Here we collect the density, formation energy and maximum atomic spin moment of 12 crystals of four elements. The values come from calculations with PBEsol, run in VASP.

| crystal | structure | density (g/cm³) | formation energy (eV/atom) | max. spin moment of an atom (μB) |
|---|---|---|---|---|
| Fe6SiGeSn | P-6 | 8.11 | -0.1150 | 2.31 |
| MnFeNi2Pt4 | I4/mmm | 15.77 | -0.2405 | 3.47 |
| MnBiSeS | P3m1 | 7.70 | -0.2973 | 2.87 |
| Mn3Ni3AsP2 | P-6 | 7.73 | -0.5165 | 2.34 |
| EuCd2SbP | P3m1 | 6.99 | -0.5336 | 6.58 |
| Nb2CrCN2 | Imm2 | 7.67 | -0.8012 | 1.90 |
| Ba2SrRuSe6 | R-3 | 5.59 | -1.0528 | 1.10 |
| Ti2FeNi3O8 | C2/m | 5.31 | -1.7382 | 2.67 |
| LaFe2PbO6 | R32 | 8.24 | -1.8990 | 2.69 |
| Ba2LaCo3O7 | Pmmm | 6.80 | -2.0124 | 2.03 |
| CaMgMnO4 | I4mm | 4.07 | -2.3334 | 2.49 |
| HfTiMn2O6 | R3 | 6.44 | -2.5769 | 4.34 |

The formation energy ranges from -2.5769 eV/atom for HfTiMn2O6 to -0.1150 eV/atom for Fe6SiGeSn. There is a trend between the density and the formation energy. Crystals with a higher density mostly show a higher formation energy. LaFe2PbO6 and EuCd2SbP go against this trend. LaFe2PbO6 has the higher density of the two, 8.24 g/cm³ against 6.99 g/cm³. Yet its formation energy is lower: -1.8990 eV/atom against -0.5336 eV/atom. Ba2LaCo3O7 likewise goes against the tendency when set beside Ba2SrRuSe6. Its density of 6.80 g/cm³ exceeds the 5.59 g/cm³ of Ba2SrRuSe6. However, the formation energy of Ba2LaCo3O7 is lower: -2.0124 eV/atom, against -1.0528 eV/atom for Ba2SrRuSe6.